### Computed Young's modulus, elastic constant C44 and effective hole mass of selected crystals that contain nitrogen

The following table summarises the Young's modulus, elastic constant C44 and effective hole mass of 8 crystals that contain nitrogen, each calculated with PBE as implemented in CP2K.

| crystal | structure | Young's modulus (GPa) | C44 (GPa) | hole mass (mₑ) |
|---|---|---|---|---|
| AlBPN | P3m1 | 285.05 | 83.2 | 0.4 |
| YAlIn2N4 | P3m1 | 119.35 | 32.3 | 0.3 |
| Al4P3N | P-43m | 144.56 | 73.9 | 0.4 |
| ScInN2 | P-4m2 | 118.71 | 60.4 | 1.1 |
| ScGaAsN | P3m1 | 99.22 | 25.2 | 0.2 |
| RbScCdN2 | P-4m2 | 46.44 | 3.0 | 1.6 |
| BN | wurtzite | 850.03 | 330.8 | 0.7 |
| AlB2PN2 | P3m1 | 328.56 | 133.0 | 0.4 |

For these crystals, the effective hole mass and the Young's modulus appear to vary independently of each other.